Values of defect formation energy, maximum gap near the Fermi level and maximum atomic spin moment for a set of point defects in crystals that contain oxygen

We look at 9 point defects in crystals that contain oxygen in this table. The columns hold the defect formation energy, maximum gap near the Fermi level and maximum atomic spin moment. Every value was calculated with Quantum ESPRESSO using PBEsol.

```
crystal	crystal structure	defect	defect formation energy (eV)	max. gap near the Fermi level (eV)	max. spin moment of an atom (μB)
Mg2Al3InO8	R-3m	Al vacancy, cell of 27 atoms	11.7	2.96	0.5
NaHO	P2_1/m	H vacancy, cell of 23 atoms	2.9	2.67	0.7
GeSnO4	Pnc2	Ge vacancy, cell of 23 atoms	11.5	1.52	0.5
AlGa3O6	R3	Al vacancy, cell of 39 atoms	12.3	3.11	0.3
Y2O3	P-3m1	H interstitial, cell of 31 atoms	2.5	3.78	0.1
AlGaO3	R3c	Al vacancy, cell of 39 atoms	12.3	3.62	0.3
Sr2Zr7O16	R-3	H interstitial, cell of 26 atoms	1.6	3.11	0.1
MgO	rock salt	F interstitial, cell of 33 atoms	2.4	3.00	0.6
Sc2ZnSiO6	P2_1/c	Si-on-Zn antisite, cell of 40 atoms	3.1	4.30	0.2
```

- The maximum atomic spin moment and the maximum gap near the Fermi level tend to move in opposite directions in this table. A crystal with a larger maximum atomic spin moment will most often have a smaller maximum gap near the Fermi level. A few may break the pattern.
- Not every pair follows the trend. For the Al vacancy in AlGaO3 the maximum atomic spin moment is 0.3 μB and the maximum gap near the Fermi level is 3.62 eV. For the H interstitial in Sr2Zr7O16 they are 0.1 μB and 3.11 eV. So the Al vacancy in AlGaO3 has the larger maximum atomic spin moment, but its maximum gap near the Fermi level is larger.
- For the Si-on-Zn antisite in Sc2ZnSiO6 the maximum gap near the Fermi level is 4.30 eV. No crystal in the table goes above that. For the Ge vacancy in GeSnO4 it is 1.52 eV, and none goes below.

Each defect is neutral. The energy counts atoms as taken from or given to the pure elements.